# Computed maximum zone-centre phonon frequency without LO shift, mean nearest-neighbour distance, minimum optical phonon frequency and Poisson's ratio across a set of crystals that contain sulfur

For each of 13 crystals that contain sulfur, the following table gives the maximum zone-centre phonon frequency without LO shift, mean nearest-neighbour distance, minimum optical phonon frequency and Poisson's ratio as calculated with SevenNet-0+D3(BJ) in SevenNet.

| crystal | structure | max. phonon at Γ, no LO shift (cm⁻¹) | mean nearest-neighbour distance (Å) | min. optical phonon at Γ (cm⁻¹) | Poisson's ratio |
|---|---|---|---|---|---|
| Si4SN4O | Cm | 1006.33 | 1.74 | 117.4 | 0.2377 |
| ZrHf2Se4S2 | Cm | 294.94 | 2.59 | 54.4 | 0.2587 |
| ZrHfSn2S8 | Pm | 323.15 | 2.56 | 46.9 | 0.2698 |
| Sn3Se4S2 | Cm | 261.00 | 2.66 | 40.3 | 0.3238 |
| BiSbTe2S | R3m | 214.21 | 2.97 | 36.0 | 0.3869 |
| Zn4TeSeS2 | P3m1 | 281.31 | 2.40 | 34.0 | 0.3656 |
| InSbTe2S | R3m | 206.77 | 2.86 | 33.9 | 0.4165 |
| Ga2In2SeS3 | Cm | 314.49 | 2.40 | 32.8 | 0.3152 |
| Mg2Zn3Cd2S7 | R3m | 347.96 | 2.38 | 28.4 | 0.3492 |
| Sb2SeSI2 | Pmn2_1 | 266.31 | 2.77 | 24.2 | 0.3313 |
| BiSb3Te3S3 | Cm | 232.18 | 2.82 | 22.7 | 0.3823 |
| Zr2TiVS8 | P-3m1 | 349.67 | 2.48 | 21.5 | 0.2626 |
| Ga8Se5S3 | P3m1 | 307.16 | 2.42 | 11.2 | 0.2859 |

There is a general tendency for the maximum zone-centre phonon frequency without LO shift to be lower where the Poisson's ratio is higher. This does not hold for Mg2Zn3Cd2S7 compared with ZrHf2Se4S2. With a higher Poisson's ratio, 0.3492 versus 0.2587, Mg2Zn3Cd2S7 nonetheless has a higher maximum zone-centre phonon frequency without LO shift, 347.96 cm⁻¹ versus 294.94 cm⁻¹. Another exception concerns Zn4TeSeS2 and Sn3Se4S2: Zn4TeSeS2 has the higher Poisson's ratio of the two (0.3656 versus 0.3238), yet its maximum zone-centre phonon frequency without LO shift (281.31 cm⁻¹) is higher than that of Sn3Se4S2 (261.00 cm⁻¹). The lowest Poisson's ratio is found for Si4SN4O (0.2377), the highest Poisson's ratio for InSbTe2S (0.4165). Some of these crystals exist only on paper, and calculations of this kind cannot show whether all of them can be made.